**Crystals that contain arsenic: effective hole mass, effective electron mass, maximum zone-centre phonon frequency without LO shift and density**

Below are 9 crystals that contain arsenic. For each one the table gives the effective hole mass, effective electron mass, maximum zone-centre phonon frequency without LO shift and density, as calculated with r2SCAN in the unnamed code.

```
crystal             hole mass (mₑ)  electron mass (mₑ)  max. phonon at Γ, no LO shift (cm⁻¹)  density (g/cm³)
AlGa2In2As5 (R3m)             0.09               0.038                                364.78              5.1
In6SbAsP4 (Cm)                0.10               0.044                                327.01              5.1
In5AsP4 (Imm2)                0.15               0.059                                334.82              4.9
Al2Ga3As5 (R3m)               0.18               0.084                                384.55              4.6
CaGaAsO (P6_3mc)              0.23               0.290                                640.84              4.4
Al5SbAsP3 (R3m)               0.29               0.340                                454.34              3.1
Al3As2P (P3m1)                0.30               0.322                                434.48              3.3
Al3B2AsP4 (R3m)               0.36               0.379                                713.46              2.9
RbSr2AsBr2 (P-6m2)            0.87               0.280                                181.40              3.9
```

On the whole, density and effective electron mass pull in opposite directions here: where the density is higher, the effective electron mass is usually smaller. Counterexample: CaGaAsO, density 4.4 g/cm³, effective electron mass 0.290 mₑ, against RbSr2AsBr2, density 3.9 g/cm³, effective electron mass 0.280 mₑ. The density is higher for CaGaAsO, the effective electron mass larger. The table spans effective electron mass values from 0.038 mₑ for AlGa2In2As5 up to 0.379 mₑ for Al3B2AsP4.